## Calculated surface energy and band gap of films that contain sulfur

The table below lists the surface energy and band gap of 9 films that contain sulfur, which we calculate with PBEsol in the unnamed plane-wave code.

| crystal | crystal structure | film | surface energy (J/m²) | band gap (eV) |
|---|---|---|---|---|
| V5S4(101) | I4/m | 11.8 Å | 1.8 | 0.0 |
| Mn2ZnS3(001) | Immm | 21.4 Å | 0.8 | 0.0 |
| CoS(10-10) | NiAs type | 8.6 Å | 0.7 | 0.0 |
| PbS(110) | rock salt | 6.3 Å | 0.7 | 0.0 |
| Al2In2S5O(100) | C2 | 9.1 Å | 0.5 | 0.9 |
| NaBiS2(11-20) | R-3m | 8.1 Å | 0.5 | 1.8 |
| CdS(110) | zinc blende | 14.4 Å | 0.4 | 1.4 |
| In2S3(10-10) | R-3c | 5.7 Å | 0.4 | 1.9 |
| Zn2BeSe2S(11-20) | P3m1 | 7.6 Å | 0.3 | 2.5 |

As a rule, where the band gap is larger, the surface energy is lower. The tendency does not hold for NaBiS2(11-20) and CdS(110). With 1.8 eV against 1.4 eV, NaBiS2(11-20) has the larger band gap, yet its surface energy (0.5 J/m²) is higher than that of CdS(110) (0.4 J/m²).